Crystals of space group Pmm2 and their calculated maximum zone-centre phonon frequency without LO shift, density, formation energy and minimum optical phonon frequency

The table lists the maximum zone-centre phonon frequency without LO shift, density, formation energy and minimum optical phonon frequency of 13 crystals of space group Pmm2, calculated with MACE-MPA-0 in MACE.

| crystal | max. phonon at Γ, no LO shift (cm⁻¹) | density (g/cm³) | formation energy (eV/atom) | min. optical phonon at Γ (cm⁻¹) |
|---|---|---|---|---|
| Ga6Bi5Sb | 184 | 6.841 | -0.0198 | 30.31 |
| TaNbSe5 | 218 | 5.903 | -0.3750 | -60.31 |
| CdCuSeS | 258 | 5.097 | -0.3313 | 60.62 |
| BaZnAsI | 278 | 4.193 | -0.8359 | -57.23 |
| CoPtAsP | 296 | 9.909 | -0.2561 | -60.55 |
| Al4Ni2CuIr | 353 | 7.845 | -0.6159 | 55.34 |
| Si11Ge | 418 | 2.557 | 0.0037 | 86.94 |
| ZnCdSnO3 | 555 | 5.320 | -1.2119 | 24.48 |
| Sc6AlBiN8 | 628 | 5.438 | -1.4037 | -224.41 |
| KSn2BiO6 | 701 | 6.816 | -1.6606 | -65.68 |
| AuSn2SbO6 | 716 | 7.746 | -1.1631 | -191.25 |
| K2NbSbO6 | 748 | 4.885 | -2.1276 | -108.30 |
| Ca2HfSnO6 | 770 | 5.662 | -2.8558 | -154.19 |

The density of CoPtAsP, 9.909 g/cm³, is the highest density in the set. At the other end lies Si11Ge, with 2.557 g/cm³. Within the present data, the minimum optical phonon frequency gives no clear indication of the density. The phonon frequencies in the table follow the usual convention: an imaginary frequency is reported as a negative number. A structure with such a frequency is not stable in this form.